For 10 crystals with the antifluorite structure, the lattice parameter a, Grüneisen parameter and density were calculated with PET-OMAD-S using UPET 0.3.1. The results are given below.

| crystal | a (Å) | Grüneisen parameter at 300 K | density (g/cm³) |
|---|---|---|---|
| Mg2Si | 6.322 | 1.2 | 2.0 |
| Na2O | 5.541 | 1.4 | 2.4 |
| Na2Se | 6.783 | 1.5 | 2.7 |
| Na2Te | 7.253 | 1.6 | 3.0 |
| Na2S | 6.507 | 1.6 | 1.9 |
| Mg2Ge | 6.359 | 1.7 | 3.1 |
| Ru2P | 5.481 | 1.9 | 9.4 |
| In2Pt | 6.374 | 2.0 | 10.9 |
| Ir2P | 5.536 | 2.0 | 16.3 |
| Ca2Pb | 7.527 | 2.4 | 4.5 |

Crystals with a higher density tend to have a larger Grüneisen parameter. Na2O and Na2S run against this tendency: Na2O has the higher density (2.4 g/cm³ against 1.9 g/cm³), yet its Grüneisen parameter is smaller (1.4 against 1.6). Moving down the group in the series Na2O 1.4, Na2S 1.6, Na2Se 1.5, Na2Te 1.6, the Grüneisen parameter changes direction along the way. The Grüneisen parameter ranges from 1.2 for Mg2Si to 2.4 for Ca2Pb. The mean Grüneisen parameter is 1.5 among the 4 crystals that contain sodium and 1.9 among the others.